### Data for crystals that contain nickel: Debye temperature, longitudinal speed of sound and formation energy

Calculations with PET-OMat-S in UPET 0.3.1 were performed for 9 crystals that contain nickel, and the resulting Debye temperature, longitudinal speed of sound and formation energy are collected in the table below.

| crystal | elastic Debye temperature (K) | longitudinal speed of sound (km/s) | formation energy (eV/atom) |
|---|---|---|---|
| Ni2SeS (R3m) | 375 | 5.2 | -0.311 |
| Ni2Cu2Ir (R-3m) | 393 | 5.1 | 0.040 |
| Ni6MoSn (Pmm2) | 390 | 5.5 | -0.107 |
| Ni3AgN (Pm-3m) | 400 | 5.5 | -0.001 |
| Ni3PdSi8 (Pm-3m) | 323 | 5.9 | -0.302 |
| Ni3RuSi4 (Pm) | 532 | 6.8 | -0.515 |
| Ni3Pd (Cu3Au type) | 416 | 5.5 | 0.026 |
| Co3Ni5Si3Ge (Pm) | 465 | 6.1 | -0.436 |
| VNiCu (Imm2) | 447 | 5.9 | -0.070 |

Crystals with a higher formation energy mostly have a lower longitudinal speed of sound. VNiCu and Ni2SeS run against this tendency. Although VNiCu has the higher formation energy (-0.070 eV/atom, compared with -0.311 eV/atom for Ni2SeS), its longitudinal speed of sound of 5.9 km/s is higher than the 5.2 km/s of Ni2SeS. Taken together, the 3 crystals that contain silicon give a mean formation energy of -0.418 eV/atom, the remaining ones a mean of -0.071 eV/atom. The lowest formation energy is obtained for Ni3RuSi4, with -0.515 eV/atom, and the highest for Ni2Cu2Ir, with 0.040 eV/atom.